## Crystals of two elements: Debye temperature, Grüneisen parameter and Young's modulus

The table lists Debye temperature, Grüneisen parameter and Young's modulus for 14 crystals of two elements. All values were calculated at the PBEsol level with Quantum ESPRESSO 7.5.

```
crystal              elastic Debye temperature (K)  Grüneisen parameter at 300 K  Young's modulus (GPa)
InSb (wurtzite)                             191.03                         0.515                  51.62
CaLa3 (Cu3Au type)                          168.34                         0.646                  37.70
SrB6 (Pm-3m)                                852.53                         0.989                 268.46
TeSe (C2)                                   198.05                         1.073                  50.42
LiPt (WC type)                              301.37                         1.547                 151.17
SrAl2 (cubic Laves)                         396.23                         1.577                  95.75
VMo (CsCl type)                             414.00                         1.618                 209.85
LiF (rock salt)                             726.02                         1.697                 126.65
MgCu2 (cubic Laves)                         401.36                         1.701                 132.01
Mo3Si (Pm-3n)                               539.88                         1.760                 359.03
CaPd (CsCl type)                            231.10                         1.771                  56.98
NiAs (NiAs type)                            356.97                         1.923                 141.50
YPb3 (Cu3Au type)                           122.27                         2.222                  35.84
TiIr3 (Cu3Au type)                          436.70                         2.257                 471.00
```

The data show a general tendency for Young's modulus to increase as Debye temperature increases. LiF and LiPt do not follow this tendency. The Debye temperature of LiF is higher (726.02 K vs. 301.37 K), yet its Young's modulus is lower than that of LiPt (126.65 GPa vs. 151.17 GPa). A further exception is SrB6, which has the higher Debye temperature (852.53 K against 436.70 K for TiIr3), yet its Young's modulus is lower than that of TiIr3 (268.46 GPa against 471.00 GPa).